# Overview of the calculated lattice parameters a of crystals with the rock-salt structure

Listed below are the lattice parameters a of 7 crystals with the rock-salt structure, as calculated with RPBE+D4 using GPAW 26.7.0. The column for the mean atomic mass contains no calculated results, since this quantity is determined by the formula.

```
crystal	a (Å)	mean atomic mass (u)
YSb	6.12	105.33
ScAs	5.41	59.94
SrO	5.21	51.81
MnS	4.95	43.50
ZrN	4.55	52.62
NbC	4.44	52.46
TiC	4.30	29.94
```

With 6.12 Å, YSb has the largest lattice parameter a of all crystals in the table, whereas the lattice parameter a of TiC is smallest, at 4.30 Å. The lattice parameters a and mean atomic masses in the table are broadly correlated: crystals with a larger lattice parameter a mostly show a higher mean atomic mass.

This trend is not followed by SrO and ZrN. For SrO, the lattice parameter a is 5.21 Å and the mean atomic mass is 51.81 u, while for ZrN they are 4.55 Å and 52.62 u. Thus the lattice parameter a of SrO is larger, but its mean atomic mass is lower. Another deviation is observed for MnS and NbC. The larger lattice parameter a is obtained for MnS (4.95 Å, against 4.44 Å for NbC), but the mean atomic mass of MnS, 43.50 u, is lower than the value of 52.46 u obtained for NbC.